The following table gives ionisation energy and surface energy for 6 films that contain vanadium. These are calculated values, obtained with the unnamed code at the r2SCAN level.

| crystal | crystal structure | film | ionisation energy (eV) | surface energy (J/m²) |
|---|---|---|---|---|
| V2O5(100) | Pmmn | 7.1 Å | 8.0 | 0.518 |
| V2Cd2O7(110) | C2/m | 5.5 Å | 7.6 | 0.567 |
| VTlO3(010) | Pbcm | 21.9 Å | 7.2 | 0.250 |
| ScVO4(101) | I4_1/a | 13.2 Å | 6.8 | 0.931 |
| Ca2VN3(001) | C2/c | 17.2 Å | 4.6 | 1.201 |
| VTl2CS(11-20) | P-6m2 | 3.5 Å | 3.7 | 0.630 |

The data suggest that the surface energy is generally lower for crystals with a higher ionisation energy. Compare V2O5(100) with VTlO3(010): ionisation energy 8.0 eV against 7.2 eV, surface energy 0.518 J/m² against 0.250 J/m². Here the higher ionisation energy comes with a higher surface energy, contrary to the tendency. The ionisation energy ranges from 3.7 eV for VTl2CS(11-20) to 8.0 eV for V2O5(100).